## Crystals of two elements: Fermi velocity, density of states near the Fermi level and volume per atom

Unnamed-code calculations with HSE06 provided the Fermi velocity, density of states near the Fermi level and volume per atom of the 7 crystals of two elements in the table. The column of mean atomic mass depends only on the formula of each crystal, not on the calculations.

\begin{tabular}{lrrrrr}
\hline
crystal & structure & mean Fermi velocity (×10⁵ m/s) & DOS within 0.2 eV of the Fermi level (states/eV per atom) & volume per atom (Å³) & mean atomic mass (u) \\
\hline
Cu3Pt & I4/mmm & 10.1 & 0.24 & 12.85 & 96.43 \\
GaAs & rock salt & 10.0 & 0.49 & 18.90 & 72.32 \\
NbMo3 & Immm & 8.7 & 0.36 & 15.93 & 95.19 \\
TiAl3 & Cu3Au type & 5.9 & 0.49 & 15.49 & 32.20 \\
CuW & Pmma & 5.6 & 0.45 & 13.88 & 123.69 \\
TiCu2 & P6/mmm & 5.3 & 0.55 & 13.23 & 58.32 \\
AuPd3 & I4/mmm & 3.7 & 0.95 & 15.61 & 129.06 \\
\hline
\end{tabular}

The highest and lowest values of the density of states near the Fermi level are those of AuPd3 (0.95 states/eV per atom) and Cu3Pt (0.24 states/eV per atom). The table shows a tendency for the Fermi velocity and the density of states near the Fermi level to vary in opposite directions. Contrary to this tendency, the density of states near the Fermi level of GaAs (0.49 states/eV per atom) is higher than that of CuW (0.45 states/eV per atom), even though the Fermi velocity of GaAs (10.0 ×10⁵ m/s) is higher than that of CuW (5.6 ×10⁵ m/s).